# Calculated density, band gap and mean nearest-neighbour distance of crystals of space group I-4m2

The following table holds results for 9 crystals of space group I-4m2, namely their density, band gap and mean nearest-neighbour distance. These were computed with MS2 in VASP 6.6.1. Unlike the other columns, the mean atomic mass needs no calculation, since it is fixed by the formula alone.

| crystal | density (g/cm³) | band gap (eV) | mean atomic mass (u) | mean nearest-neighbour distance (Å) |
|---|---|---|---|---|
| AlB2N3 | 3.46 | 3.6 | 15 | 1.64 |
| Cd3Hg2Te5 | 6.63 | 0.3 | 138 | 2.82 |
| Ga5In3Sb8 | 5.64 | 0.0 | 104 | 2.68 |
| TiWO4 | 7.50 | 0.0 | 49 | 1.96 |
| HfPtRuSi2 | 11.62 | 0.0 | 106 | 2.45 |
| Ge4Sn | 5.39 | 0.0 | 82 | 2.53 |
| VWO4 | 8.04 | 0.0 | 50 | 1.94 |
| ScGeSbTe4 | 5.98 | 0.0 | 107 | 2.94 |
| AlSb2As3 | 4.95 | 0.0 | 83 | 2.60 |

At 2.94 Å, the mean nearest-neighbour distance of ScGeSbTe4 is the largest in this set, while AlB2N3 has the smallest mean nearest-neighbour distance, 1.64 Å. As a general tendency, the mean atomic mass and the mean nearest-neighbour distance rise together: crystals whose mean atomic mass is higher usually have a larger mean nearest-neighbour distance. AlSb2As3 and HfPtRuSi2 are one counterexample. The mean atomic mass of HfPtRuSi2 (106 u) is higher than that of AlSb2As3 (83 u), but the mean nearest-neighbour distance of HfPtRuSi2 (2.45 Å) is smaller than that of AlSb2As3 (2.60 Å).